Results for crystals that contain germanium: density and mean nearest-neighbour distance

We calculated the density and mean nearest-neighbour distance of 12 crystals that contain germanium with PBE as implemented in VASP, and the values are collected in the table.

```
crystal       structure  density (g/cm³)  mean nearest-neighbour distance (Å)
Hf2SiGeTe8         Pmmm            6.460                                2.797
TiNbGe2            Pmm2            7.105                                2.744
ScGeSbS4          I-4m2            3.917                                2.633
GeSb2Te2S2         Imm2            4.795                                2.631
SiGe3Sn4             Cm            5.098                                2.583
Au2GePbSe4          I-4            7.057                                2.566
SiGe3Sn2             Cm            4.944                                2.512
Si3Ge4Sn          I-42m            4.296                                2.461
CoNi3Ge4             R3            8.367                                2.437
NiPtRu2Si3Ge         Pm            9.036                                2.419
Ge5C7              P3m1            5.236                                1.818
Si2Ge3PbN8           Pm            5.509                                1.817
```

The data gave no indication that the density and the mean nearest-neighbour distance were related. The 3 crystals that contain tin had a mean density of 4.779 g/cm³, compared with 6.387 g/cm³ for the remainder.